Below are the density and volume per atom of 14 crystals of two elements. The values are results of r2SCAN-L calculations carried out with VASP. The column of mean atomic mass is derived from the formula of each crystal rather than calculated.

| crystal | structure | density (g/cm³) | mean atomic mass (u) | volume per atom (Å³) |
|---|---|---|---|---|
| ZnO | rock salt | 6.806 | 40.69 | 9.93 |
| Au7Sn | Fm-3m | 16.579 | 187.19 | 18.75 |
| WP | WC type | 12.190 | 107.41 | 14.63 |
| VGa | P4/mmm | 7.261 | 60.33 | 13.80 |
| CuPt3 | Cmmm | 18.141 | 162.20 | 14.85 |
| Al4C3 | R-3m | 3.001 | 20.57 | 11.38 |
| Al3Cu2 | P-3m1 | 4.738 | 41.61 | 14.58 |
| V7Ru | Im-3m | 7.133 | 57.21 | 13.32 |
| Al2Ir | antifluorite | 8.134 | 82.06 | 16.75 |
| Li2O | antifluorite | 2.094 | 9.96 | 7.90 |
| Cu3N | ReO3 type | 6.109 | 51.16 | 13.91 |
| AuPd | Fd-3m | 15.009 | 151.69 | 16.78 |
| Ta3Pt | Pm-3n | 17.585 | 184.48 | 17.42 |
| YSb | rock salt | 5.891 | 105.33 | 29.69 |

Of all crystals in the table, YSb has the largest volume per atom, at 29.69 Å³. Li2O has the smallest, at 7.90 Å³. Crystals with a higher mean atomic mass mostly also have a larger volume per atom. This does not hold for CuPt3 and YSb: CuPt3 has the higher mean atomic mass of the two, 162.20 u compared with 105.33 u, while its volume per atom of 14.85 Å³ is smaller than the 29.69 Å³ of YSb.